# Table of surface energy and work function for films that contain silicon

Listed below are 9 films that contain silicon. For each, the surface energy and work function were calculated with PBEsol, using ABINIT 10.8.3.

```
crystal,crystal structure,film,surface energy (J/m²),work function (eV)
SiC(10-10),NiAs type,9.9 Å,3.332,6.050
WSi2(001),I4/mmm,7.8 Å,2.751,4.570
Ti2SiC(100),Imm2,4.4 Å,2.325,4.292
ZrSi(010),Cmcm,9.9 Å,2.244,3.249
ZrTiSi2(100),Pmn2_1,7.4 Å,2.084,3.783
ZrSiC2(11-20),R3m,4.9 Å,1.754,3.658
CaSi2(11-20),R-3m,3.9 Å,0.949,3.664
Ba3Al2Si2(010),Immm,5.0 Å,0.658,2.136
BaSi2(11-20),P-3m1,10.1 Å,0.562,3.145
```

A larger work function tends to go with a higher surface energy. The rule does not hold for every pair. CaSi2(11-20) and ZrSi(010) form an exception. The work function of CaSi2(11-20) is 3.664 eV, against 3.249 eV for ZrSi(010). The surface energy of CaSi2(11-20) is 0.949 J/m², which is lower than the 2.244 J/m² of ZrSi(010). The 3 crystals that contain carbon have a mean surface energy of 2.470 J/m². The other crystals have a mean of 1.541 J/m².